## A table of crystals of four elements with their formation energy and maximum atomic spin moment

Using VASP with PBE+U, the formation energy and maximum atomic spin moment were calculated for each of 10 crystals of four elements, and the table records the results.

```
crystal     structure  formation energy (eV/atom)  max. spin moment of an atom (μB)
TiMnFe4O8        Imm2                       −2.06                              4.47
Li3MgNi4O8       R-3m                       −1.67                              1.76
SrLa3VO8         Cmcm                       −3.50                              0.00
NaCoPbO4         Cmcm                       −1.40                              2.91
Ni3PO4F3           R3                       −2.01                              1.81
VAl2Fe3O8        C2/m                       −2.39                              3.74
Sr2MnIn3O8       P2_1                       −2.25                              3.83
V2TlPbF9         C2/c                       −2.93                              1.90
Na4LiCoO4      Pmn2_1                       −1.60                              2.91
Nb2VCoO8         Cmm2                       −2.58                              2.70
```

Of all entries, TiMnFe4O8 had the largest maximum atomic spin moment (4.47 μB) and SrLa3VO8 the smallest maximum atomic spin moment (0.00 μB). In this table, the maximum atomic spin moment and the formation energy showed no clear relation to each other.